For 16 germanium-doped crystals, the table gives the maximum atomic spin moment and maximum gap near the Fermi level that GPAW yields at the PBE level.

```
crystal      crystal structure                             defect  max. spin moment of an atom (μB)  max. gap near the Fermi level (eV)
V3Sb3N8                     R3         Ge-doped, cell of 28 atoms                               0.2                                 1.0
GaIn3Se2S2                  Pm         Ge-doped, cell of 32 atoms                               0.1                                 0.8
BaTiAl2O6                  R-3         Ge-doped, cell of 40 atoms                               0.2                                 3.1
Ba3SrNb2O9               P-3m1         Ge-doped, cell of 30 atoms                               0.1                                 2.9
ZrCdB2O6                   R-3         Ge-doped, cell of 40 atoms                               0.2                                 2.0
BAs                          –  Ge-doped, sheet, cell of 32 atoms                               0.1                                 0.7
NaMgBO3                   C2/c         Ge-doped, cell of 36 atoms                               0.2                                 2.1
MnBi2Te4                     –  Ge-doped, sheet, cell of 28 atoms                               4.1                                 0.7
Cr2SiO4                   Fddd         Ge-doped, cell of 28 atoms                               3.0                                 1.6
CaMn2O4                   Fddd         Ge-doped, cell of 28 atoms                               4.2                                 0.5
K2BiSbO6                    R3         Ge-doped, cell of 40 atoms                               0.1                                 1.4
ZnAl2Se4                   I-4         Ge-doped, cell of 35 atoms                               0.1                                 1.2
BiPO5                       Cc         Ge-doped, cell of 42 atoms                               0.1                                 1.8
MnBi2Te2Se2                  –  Ge-doped, sheet, cell of 28 atoms                               4.0                                 0.3
BSb                          –  Ge-doped, sheet, cell of 32 atoms                               0.1                                 0.5
BN                           –  Ge-doped, sheet, cell of 32 atoms                               0.2                                 3.0
```

Across the table, the maximum atomic spin moment gives no clear guide to the maximum gap near the Fermi level.